### Crystals that contain iron: longitudinal speed of sound, Poisson's ratio, Young's modulus and mean nearest-neighbour distance

Below are the longitudinal speed of sound, Poisson's ratio, Young's modulus and mean nearest-neighbour distance of 10 crystals that contain iron. All values were calculated with LDA using the unnamed code. As a caveat, this kind of calculation does not show which of these crystals can be made, and some exist only on paper.

| crystal | structure | longitudinal speed of sound (km/s) | Poisson's ratio | Young's modulus (GPa) | mean nearest-neighbour distance (Å) |
|---|---|---|---|---|---|
| FeRuS4 | P2/m | 7.907 | 0.2180 | 314.8 | 2.2188 |
| V4FeCuO12 | P-1 | 4.374 | 0.2242 | 66.4 | 1.7203 |
| FeRuSe4 | P2/m | 5.985 | 0.2341 | 242.0 | 2.3437 |
| BaFeO3 | cubic perovskite | 6.826 | 0.2453 | 277.3 | 2.0806 |
| Mn2FeNi | P4/mmm | 7.742 | 0.2626 | 460.0 | 2.3897 |
| LaFeO3 | cubic perovskite | 6.812 | 0.3034 | 258.5 | 2.0368 |
| ZnFe2Co4Si | P4/mmm | 6.617 | 0.3170 | 269.8 | 2.3748 |
| Mn4FeCo3 | P4/mmm | 6.660 | 0.3171 | 277.8 | 2.3909 |
| FeCo | CsCl type | 6.525 | 0.3191 | 269.2 | 2.3941 |
| Ti4Fe8Sn3C | Pm-3m | 6.357 | 0.3299 | 237.7 | 2.4193 |

- As a rough rule here, the higher the Poisson's ratio, the larger the mean nearest-neighbour distance.
- A case that breaks the pattern is LaFeO3 next to FeRuSe4. Its Poisson's ratio is higher, 0.3034 compared with 0.2341, and still its mean nearest-neighbour distance is smaller, 2.0368 Å compared with 2.3437 Å.
- The mean nearest-neighbour distance is largest for Ti4Fe8Sn3C and smallest for V4FeCuO12, with values of 2.4193 Å and 1.7203 Å.